**The band gap and electronic permittivity of crystals that contain oxygen from calculation**

Below are the band gap and electronic permittivity of 9 crystals that contain oxygen, all calculated with PBEsol using VASP.

| crystal | structure | band gap (eV) | electronic relative permittivity |
|---|---|---|---|
| Ti2SiGeN4O2 | P1 | 2.480 | 4.88 |
| Na2LiRh3O6 | C2/m | 1.210 | 6.94 |
| BaZr2PbO6 | Cm | 3.415 | 5.50 |
| SrLaScO4 | I4mm | 3.285 | 4.70 |
| Mg2NbAlO6 | Fm-3m | 1.655 | 4.73 |
| ZrO2 | fluorite | 3.317 | 5.85 |
| Ba2Cu2O3 | C2/m | 1.766 | 4.63 |
| Na8SO3 | Pm-3m | 1.794 | 3.45 |
| Zn2GeO4 | spinel | 1.403 | 4.63 |

The band gap is largest for BaZr2PbO6 (3.415 eV) and smallest for Na2LiRh3O6 (1.210 eV). There is no clear trend linking the electronic permittivity to the band gap in these results. A pair with almost equal electronic permittivity is SrLaScO4 and Mg2NbAlO6, at 4.70 and 4.73. Their band gap differs clearly, at 3.285 eV and 1.655 eV. Whether each of these crystals can actually be made is not something these calculations show, and some exist only on paper.